**Calculated mean nearest-neighbour distance and ionisation energy of films that contain gallium**

Calculations with PBEsol in VASP 6.6.1 gave the mean nearest-neighbour distance and ionisation energy of 9 films that contain gallium. The table below shows the results.

\begin{tabular}{lrrrr}
\hline
crystal & crystal structure & film & mean nearest-neighbour distance (Å) & ionisation energy (eV) \\
\hline
AlGa3O6(0001) & – & 9 Å, Al at the surface & 1.8771 & 6.902 \\
LaGaO3(11-20) & R-3c & 8.3 Å & 2.0157 & 6.243 \\
AlGa2AsP2(11-20) & P3m1 & 3.9 Å & 2.3118 & 5.605 \\
Al2GaAsP2(11-20) & P3m1 & 5.9 Å & 2.3607 & 5.489 \\
AlGaSbP(11-20) & P3m1 & 4.1 Å & 2.3755 & 5.472 \\
AlGaAsP(11-20) & – & 8 Å, P at the surface & 2.3750 & 5.401 \\
Al2GaAs2P(010) & Imm2 & 17.8 Å & 2.3934 & 5.273 \\
GaIn2As2P(11-20) & P3m1 & 6.2 Å & 2.4910 & 5.045 \\
Ga5SbAs2P2(010) & Cm & 6.0 Å & 2.3946 & 5.044 \\
\hline
\end{tabular}

The mean nearest-neighbour distance ranges from 1.8771 Å for AlGa3O6(0001) to 2.4910 Å for GaIn2As2P(11-20). Crystals with a larger mean nearest-neighbour distance mostly have a lower ionisation energy. The tendency does not hold for AlGaSbP(11-20) and AlGaAsP(11-20). The mean nearest-neighbour distance of AlGaSbP(11-20) is larger: 2.3755 Å against 2.3750 Å. But its ionisation energy is higher: 5.472 eV against 5.401 eV.